For 9 films that contain tantalum, the table gives the work function and density of states near the Fermi level as calculated in PySCF at the LDA level. The crystal structures were relaxed with PBEsol before these calculations.

```
crystal	crystal structure	film	work function (eV)	DOS within 0.2 eV of the Fermi level (states/eV per atom)
Ta3Si2Ge2Sn2(001)	–	13 Å, Sn at the surface	4.43	0.62
TaSi2(0001)	P6_222	10.9 Å	4.57	0.69
TaWSi4(110)	–	9 Å, Ta at the surface	4.58	0.64
Ta3Si4Ge2(001)	–	13 Å, Si at the surface	4.64	0.59
Ta2SeC(010)	Imm2	4.8 Å	4.88	0.66
TaNb3(110)	Fm-3m	4.6 Å	4.98	1.33
Ta6Au(111)	–	13 Å, Au at the surface	5.00	1.15
TaB2(11-20)	–	9 Å, Ta at the surface	5.19	0.27
Ta2MoB6(11-20)	–	9 Å, Mo at the surface	5.72	0.45
```

Ta2MoB6(11-20) has the largest work function in the table, 5.72 eV, and Ta3Si2Ge2Sn2(001) has the smallest work function, 4.43 eV. Knowing the work function of a crystal in this table tells little about its density of states near the Fermi level. The mean work function is 4.55 eV among the 4 crystals that contain silicon and 5.15 eV among the rest.